## The electron affinity, ionisation energy and band gap of films that contain phosphorus, calculated

This table holds electron affinity, ionisation energy and band gap of 12 films that contain phosphorus, all worked out by calculation in VASP with r2SCAN+D3(BJ). The structures used here were relaxed in advance at the PBE level.

| crystal | crystal structure | film | electron affinity (eV) | ionisation energy (eV) | band gap (eV) |
|---|---|---|---|---|---|
| Al3AsP2(100) | I-4m2 | 7.9 Å | 4.26 | 5.8 | 1.586 |
| Al2Ga3P5(11-20) | R3m | 3.9 Å | 3.68 | 6.0 | 2.337 |
| In2PN(11-20) | P3m1 | 7.8 Å | 4.61 | 5.4 | 0.842 |
| In3SbP2(100) | I-4m2 | 8.8 Å | 4.03 | 4.9 | 0.900 |
| Ga3SbAsP(010) | Cm | 6.2 Å | 4.71 | 5.2 | 0.488 |
| Al4SbAsP2(11-20) | R3m | 6.1 Å | 5.05 | 5.3 | 0.287 |
| AlInSbP(11-20) | P3m1 | 6.4 Å | 4.61 | 5.1 | 0.516 |
| Al2AsP(11-20) | P3m1 | 7.9 Å | 3.81 | 5.9 | 2.132 |
| In2AsP(11-20) | R3m | 8.6 Å | 4.02 | 5.3 | 1.302 |
| AlIn2AsP2(11-20) | P3m1 | 6.2 Å | 4.62 | 5.5 | 0.907 |
| Al3As2P(11-20) | P3m1 | 8.0 Å | 4.22 | 5.8 | 1.546 |
| Tl2AsP(110) | – | 9 Å, P at the surface | 4.64 | 5.1 | 0.459 |

On the whole, the band gap is larger where the ionisation energy is higher. Not every pair follows the tendency. Al4SbAsP2(11-20) has a higher ionisation energy than In3SbP2(100) (5.3 eV and 4.9 eV), but its band gap is smaller (0.287 eV and 0.900 eV).